Calculated effective hole mass and band gap for 9 crystals that contain selenium. Method PBE, program Quantum ESPRESSO 7.5. Relaxation was done separately, with PBEsol. The mean atomic mass column comes from the formula, not from the calculations.

| crystal | mean atomic mass (u) | hole mass (mₑ) | band gap (eV) |
|---|---|---|---|
| GaAgTeSe (Cc) | 96 | 0.10 | 0.3 |
| MgZn3Hg2Se6 (Cc) | 91 | 0.17 | 0.6 |
| Ga2Tl2SeS3 (Pma2) | 90 | 0.58 | 0.5 |
| Mn4Te3Se (Pm-3m) | 85 | 0.27 | 0.3 |
| Zn2TeSe (P3m1) | 84 | 0.22 | 0.6 |
| AuAsP2Se7 (C2) | 81 | 0.87 | 0.5 |
| BeCd2Se3 (P3m1) | 78 | 0.26 | 1.0 |
| Zn2Cd4SeS5 (P3m1) | 68 | 0.37 | 0.8 |
| RbLiSe2 (P6_3/mmc) | 63 | 0.92 | 1.0 |

- Range of effective hole mass: from 0.10 mₑ for GaAgTeSe to 0.92 mₑ for RbLiSe2.
- Crystals with a larger effective hole mass mostly have a lower mean atomic mass.
- Exception: Ga2Tl2SeS3 has the larger effective hole mass (0.58 mₑ vs 0.26 mₑ for BeCd2Se3), but its mean atomic mass is higher (90 u vs 78 u).
- AuAsP2Se7 against Zn2Cd4SeS5 is a further case. The effective hole mass of AuAsP2Se7 is larger (0.87 mₑ against 0.37 mₑ), while its mean atomic mass, at 81 u, is higher than the 68 u found for Zn2Cd4SeS5.
- The 3 crystals that contain tellurium average 0.20 mₑ in effective hole mass. The others average 0.53 mₑ.